The values in this table come from DD-r2SCANH calculations in the unnamed code and cover the band gaps of 8 crystals that contain titanium. Before these calculations, we relax all crystal structures with HSE06. The formula alone fixes the mean atomic mass, so this column is not a calculated result.

| crystal | structure | mean atomic mass (u) | band gap (eV) |
|---|---|---|---|
| MgTiO3 | R-3 | 24.0 | 6.254 |
| MgTi2O5 | Cmcm | 25.0 | 5.279 |
| TiO2 | Pnma | 26.6 | 4.503 |
| Mg2ZrTi3O10 | Cm | 27.7 | 5.578 |
| MgZrTiO5 | Cmc2_1 | 30.4 | 6.087 |
| Mg2Zr3TiO10 | Cm | 33.1 | 6.262 |
| Mg2HfTiO6 | R3 | 37.1 | 6.682 |
| Ti4PdPt3Ge4 | P-43m | 97.8 | 1.321 |

Ti4PdPt3Ge4 marks the lower end of the band gap values with 1.321 eV, and Mg2HfTiO6 the upper end with 6.682 eV. In this table, the mean atomic mass and the band gap show no clear relation.